Scope: 9 crystals of space group P-4m2. Quantities: elastic constant C33, elastic constant C11 and Young's modulus. All were calculated with PET-OMAD-S in UPET.

| crystal | C33 (GPa) | C11 (GPa) | Young's modulus (GPa) |
|---|---|---|---|
| Li2CuS2 | 57 | 70 | 37 |
| Ni2NCl | 224 | 154 | 40 |
| ZnHgSe2 | 74 | 89 | 55 |
| GaInSb2 | 65 | 78 | 58 |
| Zn6Te5Se | 70 | 88 | 61 |
| GaInAs2 | 85 | 104 | 75 |
| GaInP2 | 105 | 124 | 89 |
| Ga4SbP2N | 119 | 136 | 101 |
| GaInN2 | 217 | 268 | 183 |

In most cases, a higher elastic constant C11 goes with a higher elastic constant C33. An exception: GaInN2 has a higher elastic constant C11 than Ni2NCl (268 GPa, 154 GPa), but a lower elastic constant C33 (217 GPa, 224 GPa).

Mean elastic constant C33: 187 GPa for the 3 crystals that contain nitrogen, 76 GPa for the rest. Ni2NCl has the highest elastic constant C33 in the table, at 224 GPa. Li2CuS2 has the lowest, at 57 GPa.